The table lists the change in volume per atom and distance to the site's neighbours of 8 zirconium-doped crystals, calculated with PET-OMat-S in UPET.

\begin{tabular}{lrrrr}
\hline
crystal & crystal structure & defect & change in volume (\%) & mean distance to neighbours (Å) \\
\hline
Li & bcc & Zr-doped, cell of 54 atoms & -0.802 & 3.03 \\
HfC & rock salt & Zr-doped, cell of 32 atoms & 0.281 & 2.34 \\
HfTiN & Cmmm & Zr-doped, cell of 24 atoms & 0.315 & 2.25 \\
Sc3InN4 & I4/mmm & Zr-doped, cell of 32 atoms & 0.392 & 2.24 \\
Ti2TaNbRu4 & R-3m & Zr-doped, cell of 32 atoms & 0.565 & 2.75 \\
TaCo2 & cubic Laves & Zr-doped, cell of 24 atoms & 1.068 & 2.86 \\
Ir & fcc & Zr-doped, cell of 27 atoms & 1.376 & 2.75 \\
Ti3In & P6\_3/mmc & Zr-doped, cell of 24 atoms & 1.405 & 3.00 \\
\hline
\end{tabular}

The smallest change in volume per atom belongs to Zr-doped Li (-0.802 %), the largest change in volume per atom to Zr-doped Ti3In (1.405 %). The distance to the site's neighbours does not follow the change in volume per atom in any clear way here.